### Formation energy, density and lattice parameter c of crystals of space group P-31c that contain oxygen: calculated values

Using VASP 6.6.1 at the PBEsol level, the formation energy, density and lattice parameter c were worked out for 8 crystals of space group P-31c that contain oxygen, as the table shows. The column of mean atomic masses derived from the formulas, not from the calculations.

| crystal | formation energy (eV/atom) | density (g/cm³) | mean atomic mass (u) | c (Å) |
|---|---|---|---|---|
| LaCrTeO6 | -2.173 | 5.771 | 46.06 | 10.3344 |
| Cr3O | -0.460 | 7.188 | 43.00 | 8.9121 |
| Mo3O | -0.327 | 9.642 | 75.96 | 9.7399 |
| Sn6O | -0.219 | 7.465 | 104.04 | 10.7595 |
| W3O | -0.097 | 17.520 | 141.88 | 9.4747 |
| Ru3O | 0.018 | 10.935 | 79.80 | 10.4347 |
| Ge6O | 0.055 | 6.471 | 64.54 | 9.4027 |
| Si6O | 0.075 | 3.362 | 26.36 | 8.3873 |

Broadly, the crystals with the larger lattice parameters c were also those with the higher mean atomic masses. The tendency did not hold for LaCrTeO6 and W3O. Although LaCrTeO6 had the larger lattice parameter c, 10.3344 Å against 9.4747 Å, its mean atomic mass was lower (46.06 u against 141.88 u). The largest lattice parameter c belonged to Sn6O (10.7595 Å), the smallest to Si6O (8.3873 Å).